### Computed band gap and volume per atom, crystals that contain thallium

The table lists the band gap and volume per atom of 9 crystals that contain thallium, calculated with optB88-vdW in VASP. The mean atomic mass is not a calculated result. It follows from the chemical formula.

```
crystal  structure  mean atomic mass (u)  band gap (eV)  volume per atom (Å³)
Sc3TlC       Pm-3m                    70            0.0                  18.6
Lu3TlC       Pm-3m                   148            0.0                  21.5
ScTlS2    P6_3/mmc                    78            0.9                  23.2
Y3TlC        Pm-3m                    97            0.0                  23.5
Lu2TlAg    Heusler                   166            0.0                  23.9
Tl2BrCl     P4/mmm                   131            1.9                  30.1
KTlBr2       P-3m1                   101            3.2                  36.2
TlI           Cmcm                   166            2.1                  39.7
TlI      rock salt                   166            2.0                  43.1
```

For most crystals, the larger the band gap, the larger the volume per atom. ScTlS2 and Lu2TlAg go against this. ScTlS2 has the larger band gap (0.9 eV against 0.0 eV), yet its volume per atom, 23.2 Å³, is smaller than that of Lu2TlAg, 23.9 Å³. A mean band gap of 0.0 eV holds for the 3 crystals that contain carbon. The rest average 1.7 eV.